### Crystals of four elements: density and band gap

Using the unnamed code with r2SCAN, we computed the density and band gap of 17 crystals of four elements. The table gives the values.

```
crystal,structure,density (g/cm³),band gap (eV)
ZrHfTaN3,I4mm,11.920,0.00
TaVCN,Pmm2,10.680,0.00
ZrHfRuN3,P3m1,10.351,0.00
NiAuSnSb,P3m1,10.351,0.00
VWPC,R3m,9.545,0.00
HfNbVN3,I4mm,9.536,0.00
Ti3CoPd2Ge3,Amm2,7.865,0.00
ZrNbCN,P3m1,7.480,0.00
ZrHfTi2O8,I-4,6.392,3.66
K3Ta2NbO9,P4/mmm,6.230,2.01
ZrTi2VN4,P4/mmm,6.047,0.00
Ba2SrTi3O9,P4/mmm,5.769,2.19
CoNiRuSi6,P3m1,5.339,0.00
Li2NbSbO6,R3,5.184,3.41
Be2GeSnAs4,I-4,5.029,0.94
AlGa3P2N2,Cm,4.424,0.72
NaMgAlS3,C2/c,2.239,2.86
```

On the whole, the density tended to be lower where the band gap was larger. The trend did not hold for ZrHfTi2O8 and AlGa3P2N2: ZrHfTi2O8 had the larger band gap (3.66 eV, against 0.72 eV for AlGa3P2N2), but its density, 6.392 g/cm³, was higher than that of AlGa3P2N2, 4.424 g/cm³. ZrHfTaN3 came out with the highest density, 11.920 g/cm³, while NaMgAlS3 had the lowest density, 2.239 g/cm³. We split the table into the 4 crystals that contain hafnium and the rest. Their mean densities were 9.550 g/cm³ and 6.629 g/cm³.